# Table: mean nearest-neighbour distances for crystals that contain niobium

For this entry we calculated the mean nearest-neighbour distances of 10 crystals that contain niobium, using RPBE as implemented in Quantum ESPRESSO 7.5. Unlike the other columns, the mean atomic mass is simply worked out from the formula.

\begin{tabular}{lrrr}
\hline
crystal & structure & mean atomic mass (u) & mean nearest-neighbour distance (Å) \\
\hline
LuNbO4 & P-4m2 & 55.31 & 2.0621 \\
TaNbN & P3m1 & 95.95 & 2.1824 \\
TaNbN2 & P-6m2 & 75.47 & 2.2421 \\
NbN & WC type & 53.46 & 2.2433 \\
NbC & rock salt & 52.46 & 2.2485 \\
TaNbC2 & P-6m2 & 74.47 & 2.2811 \\
TaNbP2 & Imm2 & 83.95 & 2.5454 \\
TaNbP2 & P-6m2 & 83.95 & 2.5531 \\
TiNbAl5Co & P4/mmm & 41.83 & 2.6963 \\
TaNbSb2 & Imm2 & 129.34 & 2.8176 \\
\hline
\end{tabular}

The mean nearest-neighbour distance ranges from 2.0621 Å for LuNbO4 up to 2.8176 Å for TaNbSb2. In this table, the mean atomic mass and the mean nearest-neighbour distance show no clear relation to each other.